## Crystals of space group I4mm that contain oxygen and their calculated lattice parameter a and minimum direct gap

The following table covers 12 crystals of space group I4mm that contain oxygen. Their lattice parameter a and minimum direct gap are not measured values but results of PBEsol calculations that I carried out with ABINIT.

```
crystal     a (Å)  minimum direct gap (eV)
BaTi2PbO6  5.5461                     2.06
SrLaInO4   4.1100                     3.67
BaSn2PbO6  5.8228                     0.92
BaTiPbO4   3.9316                     2.07
BaZr2PbO6  5.8819                     3.35
BaSrTiO4   3.9287                     2.10
TiSnPb2O6  5.6568                     2.61
HfTiPb2O6  5.6509                     2.66
TaNbO5     5.2285                     1.30
Li2TaNbO6  5.5209                     1.98
ZrTiPb2O6  5.6642                     2.62
HfSnPb2O6  5.7950                     2.65
```

I find no clear connection between the minimum direct gap and the lattice parameter a of these crystals.